# Results for crystals that contain titanium: volume per atom and formation energy

This table covers 10 crystals that contain titanium. For each of them it gives the volume per atom and formation energy. The values come from PBE calculations run in SIESTA. With PBE, volumes are usually slightly overestimated. This makes densities slightly too low.

| crystal | structure | volume per atom (Å³) | formation energy (eV/atom) |
|---|---|---|---|
| TiTaAl2 | Pmmm | 16.531 | −0.326 |
| TiAl2 | Cmmm | 16.008 | −0.428 |
| Ti2Pd3 | Cmcm | 15.704 | −0.611 |
| TiTaAl3Co | Amm2 | 15.116 | −0.313 |
| TiNiSi4 | R-3m | 14.977 | −0.328 |
| Ti2NiPtSi2 | Pmc2_1 | 14.187 | −0.946 |
| TiTaCo2Rh2Ru2 | Pmmm | 13.683 | −0.327 |
| TiTa2MoO8 | Imm2 | 11.675 | −2.690 |
| ZrHfTiGeO8 | I-4 | 10.850 | −2.931 |
| HfTiN2 | P4/mmm | 10.847 | −1.934 |

No crystal in the table exceeds the formation energy of TiTaAl3Co, which is −0.313 eV/atom. None falls below that of ZrHfTiGeO8, which is −2.931 eV/atom. The formation energy and the volume per atom tend to rise together. This holds for most, though not necessarily all, entries.

TiTaCo2Rh2Ru2 does not fit this pattern when set beside Ti2Pd3. Its formation energy is higher, −0.327 eV/atom against −0.611 eV/atom. Its volume per atom is smaller, 13.683 Å³ against 15.704 Å³. A further exception involves TiTaAl3Co and TiAl2. The formation energy is −0.313 eV/atom for TiTaAl3Co and −0.428 eV/atom for TiAl2. So TiTaAl3Co has the higher formation energy. Its volume per atom of 15.116 Å³ is nevertheless smaller than the 16.008 Å³ of TiAl2. The mean formation energy is −0.356 eV/atom for the 3 crystals that contain aluminium. For the rest it is −1.395 eV/atom.